This table holds 7 crystals that contain thorium. The volume per atom and density shown for each were calculated with SevenNet-0 in SevenNet.

```
crystal             volume per atom (Å³)  density (g/cm³)
ThY (CsCl type)                    32.09            8.303
ThGe2 (I4_1/amd)                   23.23            8.990
ThCuAgS3 (Cmcm)                    21.59            6.405
ThRh3 (Cu3Au type)                 17.74           12.656
ThZrTiO6 (Cm)                      14.17            6.083
ThLaW2B8 (Amm2)                    11.48            9.948
ThB6 (Pm-3m)                        9.91            7.103
```

I find no clear connection between volume per atom and density among these crystals. We can write the density as mean atomic mass over volume per atom. Taking u and Å³ as units, the factor 1.6605 turns this into g/cm³. Of all entries, ThY has the largest volume per atom, at 32.09 Å³, and ThB6 the smallest, at 9.91 Å³.

Whether all of these crystals can be made is not something these calculations show. Some of them exist only on paper.